Below are 11 crystals of space group R3m that contain sulfur. Their density, formation energy and mean nearest-neighbour distance come from calculations with MACE-MPA-0+D3(BJ), run in MACE. One column needs no calculation at all. The mean atomic mass comes straight from the chemical formula.

```
crystal,density (g/cm³),mean atomic mass (u),formation energy (eV/atom),mean nearest-neighbour distance (Å)
Bi4Te3S3,7.39,131.5,-0.3790,2.956
ZnHgSeS,6.43,94.3,-0.4681,2.418
Ga2In2Te3S,5.53,98.0,-0.3415,2.634
As4Te3S3,5.25,77.9,-0.0840,2.703
Zn4Se3S,5.01,66.3,-0.7247,2.407
Sn4TeSeS6,4.99,72.8,-0.4660,2.617
ZnBe3Te3S,4.92,63.4,-0.4367,2.300
ZnS,4.15,48.7,-0.8697,2.330
MgZn3CdS5,3.88,49.3,-0.9371,2.358
Mg2Zn3Se2S3,3.76,49.9,-1.0007,2.386
KNbS3,3.27,45.6,-1.0568,2.515
```

Of all the crystals here, As4Te3S3 has the highest formation energy, with −0.0840 eV/atom. The lowest formation energy is found for KNbS3, with −1.0568 eV/atom. The mean atomic mass and the formation energy tend to move together. A crystal with a higher mean atomic mass usually has a higher formation energy as well. Not every pair fits. Compare Bi4Te3S3 (mean atomic mass 131.5 u, formation energy −0.3790 eV/atom) with As4Te3S3 (mean atomic mass 77.9 u, formation energy −0.0840 eV/atom). The mean atomic mass is higher for Bi4Te3S3, and yet the formation energy is lower. For the formation energy, a mean of −0.3414 eV/atom holds for the 5 crystals that contain tellurium, and a mean of −0.8428 eV/atom for the others.